# Phosphorus-doped crystals: substitution energy and change in volume per atom

Here we collect the substitution energy and change in volume per atom of 12 phosphorus-doped crystals. Every value was calculated with r2SCAN, using the unnamed code.

```
crystal,crystal structure,defect,substitution energy (eV),change in volume (%)
Mg2ZnCdO4,P3m1,"P-doped, cell of 32 atoms",4.18,3.29
Si3Ge3SnC,Pmm2,"P-doped, cell of 32 atoms",-1.89,3.03
VSiC2,P3m1,"P-doped, cell of 48 atoms",0.70,-0.33
CoPtO2,R-3m,"P-doped, cell of 28 atoms",3.74,3.44
Ti2C,R-3m,"P-doped, cell of 36 atoms",0.74,2.23
Si5Ge6Pb,P3m1,"P-doped, cell of 36 atoms",-0.26,-0.27
RuB2,Pmmn,"P-doped, cell of 24 atoms",1.51,3.75
ScB2,P6/mmm,"P-doped, cell of 24 atoms",-0.24,2.56
SnO2,Pbcn,"P-doped, cell of 24 atoms",6.33,7.89
V5S4,I4/m,"P-doped, cell of 27 atoms",0.41,0.20
Nb3Te,Pm-3n,"P-doped, cell of 32 atoms",-0.92,-1.49
SrCaRu2O6,Amm2,"P-doped, cell of 30 atoms",5.07,4.91
```

Looking down the substitution energy column, the largest value belongs to P-doped SnO2 (6.33 eV) and the smallest to P-doped Si3Ge3SnC (-1.89 eV). As a rule of thumb, the change in volume per atom tends to be larger where the substitution energy is higher. There are exceptions. P-doped VSiC2 goes against this: its substitution energy is higher than that of P-doped Si3Ge3SnC (0.70 eV against -1.89 eV), yet its change in volume per atom is smaller (-0.33 % against 3.03 %). The 4 crystals that contain oxygen have a mean substitution energy of 4.83 eV. The others average 0.01 eV.

These are neutral defects. The energies listed are for atoms exchanged with the pure elements.